For 14 crystals that contain aluminium, band gaps were calculated with PBE0@PBE, using GPAW 26.7.0. The results are collected below. Before these calculations, the structures were relaxed with PBE. Mean atomic masses are taken from the formulas, not from the calculations.

| crystal | structure | mean atomic mass (u) | band gap (eV) |
|---|---|---|---|
| Al4Ga2Sb4AsP | P3m1 | 70.0 | 1.31 |
| AlGaSbAs | R3m | 73.3 | 1.45 |
| Al2Ga4AsP2N3 | C2 | 42.6 | 1.55 |
| Al5SbP4 | Imm2 | 38.1 | 1.91 |
| Al3SbAs2 | P3m1 | 58.8 | 1.94 |
| AlGa2AsPN | C222_1 | 47.7 | 2.07 |
| AlGa3B2P6 | Cm | 37.0 | 2.22 |
| Al4GaAs2P3 | Imm2 | 42.0 | 2.74 |
| AlBPN | P3m1 | 20.7 | 2.75 |
| Al8AsP7 | Pmm2 | 31.7 | 2.87 |
| YAl2InN4 | Pm | 39.2 | 2.90 |
| TaAlO4 | Cmmm | 45.3 | 4.46 |
| LiAlAs2O7 | C2 | 26.9 | 5.77 |
| YAl2GaO6 | R3 | 30.9 | 6.52 |

Most crystals with a higher mean atomic mass have a smaller band gap, with some exceptions. Compare TaAlO4 and AlGa3B2P6. With 45.3 u, the mean atomic mass of TaAlO4 is higher than the 37.0 u of AlGa3B2P6, yet its band gap, 4.46 eV, is larger than 2.22 eV. The largest band gap belongs to YAl2GaO6 with 6.52 eV, the smallest band gap to Al4Ga2Sb4AsP with 1.31 eV.